## Density of states near the Fermi level and volume per atom across crystals of space group Amm2

This data set contains 9 crystals of space group Amm2. For each, the unnamed code with r2SCAN provides the calculated density of states near the Fermi level and volume per atom.

| crystal | DOS within 0.2 eV of the Fermi level (states/eV per atom) | volume per atom (Å³) |
|---|---|---|
| Ta3V2N5 | 0.07 | 9.94 |
| Ta2WN3 | 0.35 | 10.56 |
| SiC | 0.16 | 11.13 |
| Si4GeC3 | 0.09 | 12.61 |
| SrTaNb2O6 | 0.25 | 12.74 |
| VWSi2Ge2 | 0.32 | 13.90 |
| HfVSi4 | 0.53 | 14.55 |
| Ti2Pd3MoGe3 | 0.71 | 15.41 |
| NiPt5SiGe3 | 0.39 | 15.43 |

- Ta3V2N5 shows the smallest volume per atom (9.94 Å³), while NiPt5SiGe3 shows the largest (15.43 Å³).
- In most cases, a crystal whose density of states near the Fermi level is higher also has a larger volume per atom.
- Ta2WN3 breaks the pattern relative to Si4GeC3. Its density of states near the Fermi level is higher (0.35 states/eV per atom against 0.09 states/eV per atom), while its volume per atom is smaller (10.56 Å³ against 12.61 Å³).
- The 3 crystals that contain tantalum have a mean volume per atom of 11.08 Å³. The others average 13.84 Å³.